So far I have finished 8 elemental crystals. The table shows their shear modulus, maximum zone-centre phonon frequency without LO shift, bulk modulus and mean nearest-neighbour distance, all calculated with LDA in VASP 6.6.1.

```
crystal	structure	shear modulus (GPa)	max. phonon at Γ, no LO shift (cm⁻¹)	bulk modulus (GPa)	mean nearest-neighbour distance (Å)
Y	hcp	25.6	148	44.1	3.42
Pb	hcp	14.0	79	53.4	3.41
Ge	I4_1/amd	38.9	178	83.8	2.63
Ru	hcp	220.4	270	372.7	2.62
Se	P3_221	25.4	198	38.9	2.45
Se	P3_121	25.1	198	39.0	2.45
C	diamond	539.4	1320	465.7	1.53
C	R-3m	117.0	1608	158.9	1.41
```

C (R-3m) comes out with the highest maximum zone-centre phonon frequency without LO shift in the table, 1608 cm⁻¹, while the lowest maximum zone-centre phonon frequency without LO shift, 79 cm⁻¹, belongs to Pb. Broadly, a crystal with a larger mean nearest-neighbour distance has a lower maximum zone-centre phonon frequency without LO shift in these results. I note an exception in Ru compared with Se (P3_221): its mean nearest-neighbour distance is larger (2.62 Å versus 2.45 Å), while its maximum zone-centre phonon frequency without LO shift is higher (270 cm⁻¹ versus 198 cm⁻¹).